Below are the lattice parameter c, volume per atom, density of states near the Fermi level and Fermi velocity of 10 crystals with the wurtzite structure. All values come from calculations with PBE in GPAW 26.7.0. With PBE, calculated volumes tend to be slightly too large, so the densities come out slightly too low.

```json
[
  {"crystal": "GaSi", "c (Å)": 7.233, "volume per atom (Å³)": 22.3, "DOS within 0.2 eV of the Fermi level (states/eV per atom)": 0.43, "mean Fermi velocity (×10⁵ m/s)": 8.297},
  {"crystal": "CdAs", "c (Å)": 8.017, "volume per atom (Å³)": 27.3, "DOS within 0.2 eV of the Fermi level (states/eV per atom)": 0.54, "mean Fermi velocity (×10⁵ m/s)": 6.174},
  {"crystal": "CuSe", "c (Å)": 6.646, "volume per atom (Å³)": 20.9, "DOS within 0.2 eV of the Fermi level (states/eV per atom)": 0.81, "mean Fermi velocity (×10⁵ m/s)": 4.462},
  {"crystal": "PdS", "c (Å)": 6.896, "volume per atom (Å³)": 19.6, "DOS within 0.2 eV of the Fermi level (states/eV per atom)": 0.92, "mean Fermi velocity (×10⁵ m/s)": 4.120},
  {"crystal": "HfN", "c (Å)": 5.676, "volume per atom (Å³)": 15.0, "DOS within 0.2 eV of the Fermi level (states/eV per atom)": 0.71, "mean Fermi velocity (×10⁵ m/s)": 3.876},
  {"crystal": "WAs", "c (Å)": 8.852, "volume per atom (Å³)": 17.5, "DOS within 0.2 eV of the Fermi level (states/eV per atom)": 1.00, "mean Fermi velocity (×10⁵ m/s)": 3.325},
  {"crystal": "NiSe", "c (Å)": 6.538, "volume per atom (Å³)": 19.0, "DOS within 0.2 eV of the Fermi level (states/eV per atom)": 1.15, "mean Fermi velocity (×10⁵ m/s)": 3.304},
  {"crystal": "NbN", "c (Å)": 5.995, "volume per atom (Å³)": 13.1, "DOS within 0.2 eV of the Fermi level (states/eV per atom)": 0.29, "mean Fermi velocity (×10⁵ m/s)": 3.217},
  {"crystal": "TaN", "c (Å)": 6.113, "volume per atom (Å³)": 13.2, "DOS within 0.2 eV of the Fermi level (states/eV per atom)": 0.21, "mean Fermi velocity (×10⁵ m/s)": 3.083},
  {"crystal": "PdO", "c (Å)": 6.649, "volume per atom (Å³)": 12.8, "DOS within 0.2 eV of the Fermi level (states/eV per atom)": 0.64, "mean Fermi velocity (×10⁵ m/s)": 2.817}
]
```

The volume per atom ranges from 12.8 Å³ for PdO to 27.3 Å³ for CdAs. Where the volume per atom is larger, the Fermi velocity is usually higher too. An exception is NiSe against HfN: NiSe has the larger volume per atom of the two (19.0 Å³ against 15.0 Å³), yet its Fermi velocity of 3.304 ×10⁵ m/s is lower than that of HfN (3.876 ×10⁵ m/s).